## Worked example on films that contain calcium: mean nearest-neighbour distance, work function and surface energy

Using VASP 6.6.1 with PBEsol, the mean nearest-neighbour distance, work function and surface energy were calculated for each of 9 films that contain calcium, and the table records the results.

| crystal | crystal structure | film | mean nearest-neighbour distance (Å) | work function (eV) | surface energy (J/m²) |
|---|---|---|---|---|---|
| CaPd2Si2(100) | I4/mmm | 8.3 Å | 2.5176 | 4.2 | 1.34 |
| CaSb2(010) | Cmcm | 6.4 Å | 3.0655 | 4.1 | 0.77 |
| CaIn(100) | I4/mmm | 10.9 Å | 3.1767 | 4.0 | 0.93 |
| CaSi2(10-11) | R-3m | 9.7 Å | 2.5758 | 3.9 | 1.04 |
| CaCdAu2(110) | Heusler | 9.7 Å | 2.8993 | 3.4 | 0.74 |
| Ca2MgZnPd(100) | Imm2 | 6.5 Å | 2.7354 | 3.4 | 0.86 |
| Ca2In(010) | Pnma | 8.0 Å | 3.1975 | 3.3 | 0.73 |
| Ca2Au2Pb(100) | P4/mbm | 11.9 Å | 2.9216 | 3.0 | 0.88 |
| Ca2N(11-20) | R-3m | 3.6 Å | 2.1815 | 2.1 | 0.68 |

Of all entries, CaPd2Si2(100) had the largest work function (4.2 eV) and Ca2N(11-20) the smallest work function (2.1 eV). On the whole, the work function was larger where the surface energy was higher. For Ca2Au2Pb(100) compared with CaCdAu2(110), the tendency was reversed. The surface energy was 0.88 J/m² against 0.74 J/m², while the work function was 3.0 eV against 3.4 eV, so Ca2Au2Pb(100) had the higher surface energy and still the smaller work function. We also recorded an exception for CaSi2(10-11) against CaSb2(010). With surface energy values of 1.04 J/m² and 0.77 J/m², CaSi2(10-11) was the one with the higher surface energy, but its work function (3.9 eV) was smaller than that of CaSb2(010) (4.1 eV).